The table lists the density and volume per atom of 11 crystals of space group I4_1/amd that contain silicon, calculated with PBE in the unnamed code. No calculation enters the mean atomic mass, which follows from the formula.

| crystal | density (g/cm³) | volume per atom (Å³) | mean atomic mass (u) |
|---|---|---|---|
| Os2Si | 15.9 | 14.2 | 136.2 |
| AuSi2 | 5.7 | 24.6 | 84.4 |
| Si2Ge | 3.3 | 21.3 | 42.9 |
| TaSi2 | 8.2 | 16.1 | 79.0 |
| HfSiO4 | 6.8 | 11.1 | 45.1 |
| VSi2 | 3.9 | 15.3 | 35.7 |
| ZrSi2 | 4.7 | 17.3 | 49.1 |
| SiO2 | 3.8 | 8.8 | 20.0 |
| SiS4 | 2.6 | 20.2 | 31.3 |
| Be2Si | 2.3 | 11.2 | 15.4 |
| PdIrSi4 | 7.2 | 15.9 | 68.5 |

Crystals with a higher mean atomic mass mostly have a higher density. AuSi2 runs against this: its mean atomic mass is higher than that of PdIrSi4 (84.4 u against 68.5 u), but its density is lower (5.7 g/cm³ against 7.2 g/cm³).

The volume per atom of AuSi2, 24.6 Å³, exceeds that of PdIrSi4, 15.9 Å³, by enough to outweigh the heavier atoms of AuSi2. This is why AuSi2 is the less dense of the two. The highest density belongs to Os2Si, the lowest to Be2Si.